VASP calculations with revTPSS give the density and volume per atom listed here for 9 crystals of space group P4/mmm that contain selenium. Unlike the other columns, mean atomic mass needs no calculation beyond the formula.

```
crystal	mean atomic mass (u)	density (g/cm³)	volume per atom (Å³)
Pb4TeSe2S	143	8.0	29.72
SnPbTeSe	133	7.2	30.71
Pb2SeS	131	7.8	27.98
SnPbSe2	121	7.1	28.16
Ba2SeS	96	4.6	34.79
Cd2SeS	84	6.4	21.62
Ge4TeSe2S	76	5.6	22.57
MgSnSe2	75	5.2	24.10
Ge4Se3S	70	5.4	21.45
```

A higher mean atomic mass is mostly found in crystals whose volume per atom is larger. Ba2SeS does not fit this trend. Its volume per atom is larger than that of Pb4TeSe2S (34.79 Å³ against 29.72 Å³), yet its mean atomic mass is lower (96 u against 143 u). The tendency also fails for MgSnSe2 and Cd2SeS. With 24.10 Å³ against 21.62 Å³, MgSnSe2 has the larger volume per atom, while its mean atomic mass is lower: 75 u against 84 u. Averaged over the 4 crystals that contain lead, the volume per atom is 29.14 Å³. The remaining crystals average 24.91 Å³.